This section treats 11 point defects in crystals that contain gallium. The table gives their outward shift of the neighbours, maximum shift of a host atom and density of states near the Fermi level, each computed with PBE in the unnamed code.

| crystal | crystal structure | defect | mean outward shift of neighbours (Å) | max. shift of a host atom (Å) | DOS within 0.4 eV of the Fermi level (states/eV per atom) |
|---|---|---|---|---|---|
| GaInTe2 | P4/mmm | Ga vacancy, cell of 31 atoms | 0.1 | 0.093 | 0.422 |
| Ga3Ge2 | R-3m | Ga vacancy (next to 6 Ga and 6 Ge), cell of 34 atoms | −0.1 | 0.174 | 0.431 |
| Ga8AuSb | C2 | Ga vacancy (3-fold site), cell of 29 atoms | −0.1 | 1.118 | 0.406 |
| GaAlSb2 | C2/m | Ga-on-Sb antisite, cell of 32 atoms | −0.1 | 0.272 | 0.417 |
| Li2Zn2GaSb | Pm | Sb-on-Zn antisite (site 5 of 6), cell of 36 atoms | 0.2 | 0.492 | 0.189 |
| Ti2AlGa | Pmmm | Al-on-Ti antisite, cell of 32 atoms | 0.0 | 0.091 | 0.760 |
| GaB6As | C2 | B vacancy (site 12 of 12), cell of 31 atoms | −0.1 | 0.665 | 0.110 |
| YGa5Co | P4/mmm | Y vacancy, cell of 27 atoms | −0.1 | 0.170 | 0.396 |
| GaInSbP | R3m | In vacancy, cell of 27 atoms | −0.5 | 0.608 | 0.226 |
| GaHg2PtPb2 | R-3m | Pb vacancy, cell of 23 atoms | −0.2 | 0.453 | 0.426 |
| Ti6GaPb | P-6m2 | Pb-on-Ti antisite (site 2 of 2), cell of 24 atoms | 0.1 | 0.150 | 1.183 |

The density of states near the Fermi level spans a range from 0.110 states/eV per atom for the B vacancy in GaB6As to 1.183 states/eV per atom for the Pb-on-Ti antisite in Ti6GaPb. A larger maximum shift of a host atom tends to go with a lower density of states near the Fermi level in this table. One exception concerns the Ga vacancy in Ga8AuSb and the Sb-on-Zn antisite in Li2Zn2GaSb: the Ga vacancy in Ga8AuSb has the larger maximum shift of a host atom, 1.118 Å compared with 0.492 Å, but its density of states near the Fermi level, 0.406 states/eV per atom, is higher than the 0.189 states/eV per atom of the Sb-on-Zn antisite in Li2Zn2GaSb.